**A data brief on germanium-doped crystals: distance to the site's neighbours, change in volume per atom and substitution energy**

Listed here are 10 germanium-doped crystals together with their distance to the site's neighbours, change in volume per atom and substitution energy. The values come from SevenNet-l3i5 calculations run in SevenNet 0.13.0.

```
crystal,crystal structure,defect,mean distance to neighbours (Å),change in volume (%),substitution energy (eV)
Y2C3N6,C2/m,"Ge-doped, cell of 33 atoms",1.70,2.1,3.05
LiBeAs,P4/nmm,"Ge-doped, cell of 24 atoms",2.27,0.1,0.93
Al3AsN2,Imm2,"Ge-doped, cell of 30 atoms",2.44,0.1,1.11
Cu2ZnSnS4,I-42m,"Ge-doped, cell of 32 atoms",2.47,1.4,1.68
Al4As3P,R3m,"Ge-doped, cell of 32 atoms",2.47,1.5,1.53
YSc2N3,Cmcm,"Ge-doped, cell of 24 atoms",2.55,5.3,4.75
ZnS,zinc blende,"Ge-doped, cell of 32 atoms",2.56,1.8,2.00
Cs3Sb2Br9,P-3m1,"Ge-doped, cell of 28 atoms",2.74,-2.6,0.40
Na3P,P6_3/mmc,"Ge-doped, cell of 24 atoms",3.13,2.3,1.33
TlBi2,P6/mmm,"Ge-doped, cell of 36 atoms",3.73,0.2,0.68
```

At 4.75 eV, the substitution energy of Ge-doped YSc2N3 is the highest in the set. At the other end is Ge-doped Cs3Sb2Br9, with 0.40 eV. Crystals with a larger change in volume per atom tend to have a higher substitution energy as well. One exception is Ge-doped Na3P. Its change in volume per atom of 2.3 % is larger than the 1.4 % of Ge-doped Cu2ZnSnS4, but its substitution energy, 1.33 eV, is lower than that of Ge-doped Cu2ZnSnS4, 1.68 eV. Taking only the 3 crystals that contain nitrogen, the substitution energy averages 2.97 eV. The remaining crystals average 1.22 eV.

Defect energies are given for neutral defects, with atoms exchanged with the pure elements.